This table holds calculated minimum direct gaps for 8 crystals that contain chlorine. The calculations used rSCAN and were run in Quantum ESPRESSO. Structures were taken from an earlier relaxation with PBEsol. Mean atomic mass comes from the chemical formula, not from the calculations.

| crystal | structure | minimum direct gap (eV) | mean atomic mass (u) |
|---|---|---|---|
| LiCl | rock salt | 7.32 | 21 |
| NaCl | rock salt | 5.87 | 29 |
| KCl | rock salt | 5.75 | 37 |
| LiAgCl2 | P4/mmm | 4.32 | 46 |
| SrCaPCl | P4/mmm | 0.34 | 49 |
| NaAgCl2 | P4/mmm | 3.98 | 50 |
| Cu2ICl | P3m1 | 1.03 | 72 |
| Hg2P3Cl | C2/c | 1.87 | 88 |

Where the minimum direct gap is larger, the mean atomic mass is mostly lower. The tendency does not hold for Hg2P3Cl and SrCaPCl. Here Hg2P3Cl has the larger minimum direct gap, 1.87 eV against 0.34 eV, but a higher mean atomic mass, 88 u against 49 u. Down the group, with only one element changed, the minimum direct gap falls steadily: LiCl 7.32 eV, NaCl 5.87 eV, KCl 5.75 eV.